For 8 crystals of space group P4_2/mmc, the volume per atom and minimum optical phonon frequency were computed at the SevenNet-0 level with SevenNet. The values are given in the table.

```
crystal  volume per atom (Å³)  min. optical phonon at Γ (cm⁻¹)
KPbAs                  35.292                          −109.24
SbS2F                  28.690                          −303.62
GdPtBi                 26.701                            49.88
YPtBi                  26.178                            59.09
HoPtBi                 25.900                            53.74
LuPtBi                 25.198                            56.79
PtS                    19.150                            69.86
ZnO                    12.257                           116.93
```

Among these crystals, the minimum optical phonon frequency was highest for ZnO, with 116.93 cm⁻¹, and lowest for SbS2F, with −303.62 cm⁻¹. A larger volume per atom was, as a rule, accompanied by a lower minimum optical phonon frequency. The comparison of KPbAs with SbS2F ran counter to this: a volume per atom of 35.292 Å³ against 28.690 Å³ came with a minimum optical phonon frequency of −109.24 cm⁻¹ against −303.62 cm⁻¹, so the minimum optical phonon frequency of KPbAs was higher. For the 5 crystals that contain platinum, the mean minimum optical phonon frequency came to 57.87 cm⁻¹. For the remaining crystals it came to −98.64 cm⁻¹. Phonon frequencies were tabulated with imaginary values shown as negative. A negative value was read as evidence that the structure was unstable in this form.